The table lists the band gap and mean nearest-neighbour distance of 8 crystals of four elements. All values were calculated with PBE+D3(BJ)+U in VASP 6.6.1.

| crystal | band gap (eV) | mean nearest-neighbour distance (Å) |
|---|---|---|
| RbCd2AsS (I-4m2) | 0.0 | 2.6693 |
| ZnCdSeS (P3m1) | 0.7 | 2.4385 |
| MgZn3Cd2Se6 (P31m) | 1.2 | 2.4844 |
| Mg2Zn3CdSe6 (P31m) | 1.6 | 2.4764 |
| RbMg2AsS (I-4m2) | 0.9 | 2.5778 |
| MgZnSeS (P3m1) | 1.9 | 2.4095 |
| Li4ZnCd3As4 (P-43m) | 0.4 | 2.6113 |
| MgZn2CdS4 (P3m1) | 1.9 | 2.3436 |

As a rule, a larger band gap goes with a smaller mean nearest-neighbour distance in this table. The tendency does not hold for MgZn3Cd2Se6 and ZnCdSeS. The band gap of MgZn3Cd2Se6 is 1.2 eV, that of ZnCdSeS is 0.7 eV. The mean nearest-neighbour distance of MgZn3Cd2Se6 is 2.4844 Å, that of ZnCdSeS is 2.4385 Å, so it is larger for MgZn3Cd2Se6. RbCd2AsS has the largest mean nearest-neighbour distance, with 2.6693 Å. MgZn2CdS4 has the smallest, with 2.3436 Å.